**Calculated distance to the site's neighbours and change in volume per atom of selenium-doped crystals**

We report here the distance to the site's neighbours and change in volume per atom of 9 selenium-doped crystals. Each value comes from an r2SCAN calculation run in VASP.

\begin{tabular}{lrrrr}
\hline
crystal & crystal structure & defect & mean distance to neighbours (Å) & change in volume (\%) \\
\hline
BN & wurtzite & Se-doped, cell of 36 atoms & 1.876 & 6.12 \\
BaS2 & C2/c & Se-doped, cell of 24 atoms & 2.256 & 0.84 \\
Al3Ga2InN6 & Pm & Se-doped, cell of 24 atoms & 2.373 & 6.81 \\
BeSiAs2 & I-42d & Se-doped, cell of 32 atoms & 2.385 & -0.01 \\
Sc5AlN6 & P2/m & Se-doped, cell of 24 atoms & 2.458 & 6.54 \\
ScAlN2 & P3m1 & Se-doped, cell of 36 atoms & 2.516 & 3.34 \\
Sn2Sb2Te5 & Cm & Se-doped, cell of 36 atoms & 3.043 & -0.67 \\
PbTe & rock salt & Se-doped, cell of 32 atoms & 3.174 & -0.95 \\
K4Na4AsPCl2 & Pm & Se-doped, cell of 24 atoms & 3.245 & -0.62 \\
\hline
\end{tabular}

Among these crystals, Se-doped Al3Ga2InN6 has the largest change in volume per atom (6.81 %), while Se-doped PbTe has the smallest (−0.95 %). There is a general tendency for the distance to the site's neighbours to be smaller in crystals whose change in volume per atom is larger.

Against this trend, Se-doped Sc5AlN6 has a larger change in volume per atom than Se-doped BaS2 (6.54 % versus 0.84 %), and still the distance to the site's neighbours of Se-doped Sc5AlN6 is larger: 2.458 Å against 2.256 Å. Crystals that contain nitrogen, of which there are 4, show a mean change in volume per atom of 5.70 %, while the other crystals average −0.28 %.